The density and mean nearest-neighbour distance of crystals of space group I-42d

I ran PET-MAD-S 1.6+D3(BJ) calculations in UPET for 12 crystals of space group I-42d, and the table collects the resulting density and mean nearest-neighbour distance. The mean atomic mass is not a result of the calculations. I read it off the formula.

| crystal | density (g/cm³) | mean nearest-neighbour distance (Å) | mean atomic mass (u) |
|---|---|---|---|
| CO2 | 3.251 | 1.39 | 15 |
| GeO2 | 3.712 | 1.75 | 35 |
| SnO2 | 3.990 | 1.95 | 50 |
| CuBSe2 | 5.798 | 2.15 | 58 |
| AlCuS2 | 3.554 | 2.26 | 39 |
| GaCuS2 | 4.471 | 2.28 | 49 |
| SiSe2 | 4.076 | 2.29 | 62 |
| LiAlS2 | 2.091 | 2.30 | 25 |
| CaSiAs2 | 3.844 | 2.48 | 55 |
| InAlSb2 | 5.067 | 2.70 | 96 |
| NaGaTe2 | 4.399 | 2.73 | 87 |
| MgCdTe2 | 4.823 | 2.79 | 98 |

The largest mean nearest-neighbour distance in the table belongs to MgCdTe2, at 2.79 Å, and the smallest to CO2, at 1.39 Å. The mean nearest-neighbour distance and the mean atomic mass largely move in step: the larger the one, the higher the other, as a rule. The tendency does not hold for LiAlS2 compared with SnO2. Although the mean nearest-neighbour distance of LiAlS2 is larger (2.30 Å against 1.95 Å), its mean atomic mass, 25 u, is lower than the 50 u of SnO2. The mean nearest-neighbour distance barely separates SiSe2 (2.29 Å) from LiAlS2 (2.30 Å). The mean atomic mass does, at 62 u against 25 u.